This table gives calculated values of the ionisation energy, surface energy, band gap and electron affinity for 10 films with (010) faces that contain oxygen. All values come from PBEsol calculations run in VASP.

```json
[
  {"crystal": "YTaO4(010)", "crystal structure": "P2_1/c", "film": "7.4 Å", "ionisation energy (eV)": 7.5, "surface energy (J/m²)": 1.133, "band gap (eV)": 3.487, "electron affinity (eV)": 4.0},
  {"crystal": "ZrTiO4(010)", "crystal structure": "P2_1/m", "film": "7.7 Å", "ionisation energy (eV)": 7.4, "surface energy (J/m²)": 0.512, "band gap (eV)": 3.780, "electron affinity (eV)": 3.6},
  {"crystal": "HfO2(010)", "crystal structure": "Pca2_1", "film": "10.0 Å", "ionisation energy (eV)": 7.1, "surface energy (J/m²)": 2.006, "band gap (eV)": 3.581, "electron affinity (eV)": 3.6},
  {"crystal": "SnSiO4(010)", "crystal structure": "Cmmm", "film": "9.7 Å", "ionisation energy (eV)": 7.0, "surface energy (J/m²)": 1.349, "band gap (eV)": 1.316, "electron affinity (eV)": 5.7},
  {"crystal": "LaTaO4(010)", "crystal structure": "Cmc2_1", "film": "7.3 Å", "ionisation energy (eV)": 6.5, "surface energy (J/m²)": 0.730, "band gap (eV)": 3.204, "electron affinity (eV)": 3.3},
  {"crystal": "Li2TiO3(010)", "crystal structure": "Immm", "film": "7.9 Å", "ionisation energy (eV)": 6.1, "surface energy (J/m²)": 0.584, "band gap (eV)": 3.133, "electron affinity (eV)": 2.9},
  {"crystal": "Y2HfGeO7(010)", "crystal structure": "Cm", "film": "9.3 Å", "ionisation energy (eV)": 5.8, "surface energy (J/m²)": 1.238, "band gap (eV)": 3.696, "electron affinity (eV)": 2.1},
  {"crystal": "CaAl2O4(010)", "crystal structure": "P2_1/m", "film": "3.8 Å", "ionisation energy (eV)": 5.5, "surface energy (J/m²)": 0.973, "band gap (eV)": 3.791, "electron affinity (eV)": 1.7},
  {"crystal": "MgZnO2(010)", "crystal structure": "Pmmn", "film": "4.2 Å", "ionisation energy (eV)": 5.3, "surface energy (J/m²)": 0.873, "band gap (eV)": 2.153, "electron affinity (eV)": 3.1},
  {"crystal": "La3YO6(010)", "crystal structure": "Cm", "film": "7.7 Å", "ionisation energy (eV)": 4.2, "surface energy (J/m²)": 1.049, "band gap (eV)": 2.924, "electron affinity (eV)": 1.3}
]
```

In most cases, the crystals whose electron affinity is larger are also those whose ionisation energy is higher. One exception is SnSiO4(010), whose electron affinity of 5.7 eV is larger than the 3.6 eV of ZrTiO4(010), whilst its ionisation energy, 7.0 eV, is lower than 7.4 eV.